For 10 crystals of space group R-3m, the density of states near the Fermi level, density and mean nearest-neighbour distance were calculated with PBE using SIESTA 5.4.2. The results are given in the table. The column of mean atomic masses follows from the formulas and requires no calculation of the crystals.

```
crystal     DOS within 0.2 eV of the Fermi level (states/eV per atom)  density (g/cm³)  mean atomic mass (u)  mean nearest-neighbour distance (Å)
PdIr                                                            1.289             16.8                149.32                                 2.72
NbWC2                                                           0.428             11.5                 75.19                                 2.21
LiAu                                                            0.289             10.7                101.95                                 2.72
MgZn4GaOs2                                                      0.391             10.5                 92.00                                 2.64
Li2Cd4NiPt                                                      0.372              9.0                 89.66                                 2.73
TiMo3                                                           0.829              8.8                 83.93                                 2.73
SrGaAg2                                                         0.505              6.2                 93.27                                 2.87
Ni3O2                                                           0.994              6.1                 41.62                                 1.80
NiPdSi4                                                         0.343              5.1                 46.24                                 2.40
V2O3                                                            0.445              2.7                 29.98                                 1.77
```

The largest mean nearest-neighbour distance in the table is found for SrGaAg2, with 2.87 Å. The smallest mean nearest-neighbour distance is that of V2O3, with 1.77 Å. With some exceptions, the crystals with a higher mean atomic mass are also those with a larger mean nearest-neighbour distance. Compared with Li2Cd4NiPt, PdIr has a higher mean atomic mass (149.32 u against 89.66 u) and nevertheless a smaller mean nearest-neighbour distance (2.72 Å against 2.73 Å).